In the following table, 10 crystals of space group P3m1 that contain tin are compared by their mean nearest-neighbour distance and density, as calculated with r2SCAN+rVV10 in VASP. Unlike the other columns, the mean atomic mass is derived from the formula rather than from the calculations.

```
crystal      mean nearest-neighbour distance (Å)  mean atomic mass (u)  density (g/cm³)
SnBiBr                                     3.101                   136             7.51
MoSnTe4                                    2.842                   121             6.84
HfSnTe2Se2                                 2.773                   118             6.79
Sn2Te3Se                                   2.955                   117             6.34
Sn3C                                       2.356                    92             6.47
GeSn6C5                                    2.218                    70             6.61
Mo3Ge2Sn3C4                                2.188                    70             7.03
Si2Ge3Sn                                   2.431                    65             4.61
V2Ge2SnC                                   2.250                    63             6.19
MoSnS4                                     2.490                    57             4.61
```

Across the table, the mean atomic mass is usually higher where the density is higher. The tendency does not hold for Mo3Ge2Sn3C4 and Sn2Te3Se: Mo3Ge2Sn3C4 has the higher density of the two, 7.03 g/cm³ against 6.34 g/cm³, but its mean atomic mass, 70 u, is lower than that of Sn2Te3Se, 117 u. Despite heavier atoms, Sn2Te3Se is less dense than Mo3Ge2Sn3C4. Its volume per atom of 30.52 Å³, compared with 16.48 Å³ for Mo3Ge2Sn3C4, accounts for this, since density is mean atomic mass over volume per atom.